### Table of longitudinal speed of sound, effective hole mass, mean nearest-neighbour distance and elastic constant C44 for crystals that contain selenium

The table lists the longitudinal speed of sound, effective hole mass, mean nearest-neighbour distance and elastic constant C44 of 11 crystals that contain selenium, as calculated with PBE in GPAW. Not all of these crystals are necessarily possible to make. Calculations of this kind cannot show this, and some of the crystals exist only on paper.

```json
[
  {"crystal": "Zn5CdSeS5 (P3m1)", "longitudinal speed of sound (km/s)": 4.84, "hole mass (mₑ)": 0.4, "mean nearest-neighbour distance (Å)": 2.3798, "C44 (GPa)": 23.9},
  {"crystal": "MgZn2Se2S (I-4m2)", "longitudinal speed of sound (km/s)": 4.63, "hole mass (mₑ)": 0.4, "mean nearest-neighbour distance (Å)": 2.4509, "C44 (GPa)": 29.8},
  {"crystal": "Na3AsSe4 (P-42_1c)", "longitudinal speed of sound (km/s)": 2.80, "hole mass (mₑ)": 0.8, "mean nearest-neighbour distance (Å)": 2.6129, "C44 (GPa)": 5.5},
  {"crystal": "MgTiSe3 (R-3)", "longitudinal speed of sound (km/s)": 4.54, "hole mass (mₑ)": 0.3, "mean nearest-neighbour distance (Å)": 2.5859, "C44 (GPa)": 24.4},
  {"crystal": "Li4SeS (R-3m)", "longitudinal speed of sound (km/s)": 5.81, "hole mass (mₑ)": 0.6, "mean nearest-neighbour distance (Å)": 2.5087, "C44 (GPa)": 28.8},
  {"crystal": "ZnSe (wurtzite)", "longitudinal speed of sound (km/s)": 4.25, "hole mass (mₑ)": 0.3, "mean nearest-neighbour distance (Å)": 2.4793, "C44 (GPa)": 22.6},
  {"crystal": "Zn2SeS (P-4m2)", "longitudinal speed of sound (km/s)": 4.74, "hole mass (mₑ)": 0.3, "mean nearest-neighbour distance (Å)": 2.3994, "C44 (GPa)": 40.9},
  {"crystal": "BeCd2Te2Se (P3m1)", "longitudinal speed of sound (km/s)": 3.53, "hole mass (mₑ)": 0.2, "mean nearest-neighbour distance (Å)": 2.5480, "C44 (GPa)": 15.0},
  {"crystal": "Li3PSe4 (I-42m)", "longitudinal speed of sound (km/s)": 3.56, "hole mass (mₑ)": 1.1, "mean nearest-neighbour distance (Å)": 2.3697, "C44 (GPa)": 15.4},
  {"crystal": "PbSe (rock salt)", "longitudinal speed of sound (km/s)": 3.22, "hole mass (mₑ)": 0.1, "mean nearest-neighbour distance (Å)": 3.1058, "C44 (GPa)": 17.0},
  {"crystal": "MgCd2Te2Se (P3m1)", "longitudinal speed of sound (km/s)": 3.37, "hole mass (mₑ)": 0.2, "mean nearest-neighbour distance (Å)": 2.7280, "C44 (GPa)": 12.2}
]
```

Of all crystals in the table, Na3AsSe4 has the lowest longitudinal speed of sound (2.80 km/s) and Li4SeS the highest (5.81 km/s). When the crystals are compared by elastic constant C44, those with the higher values are mostly found to have a higher longitudinal speed of sound too. An exception is found for MgZn2Se2S and Zn5CdSeS5: the elastic constant C44 of MgZn2Se2S is higher (29.8 GPa against 23.9 GPa), yet its longitudinal speed of sound is lower (4.63 km/s against 4.84 km/s). The mean longitudinal speed of sound is 5.00 km/s for the 4 crystals that contain sulfur and 3.61 km/s for all others.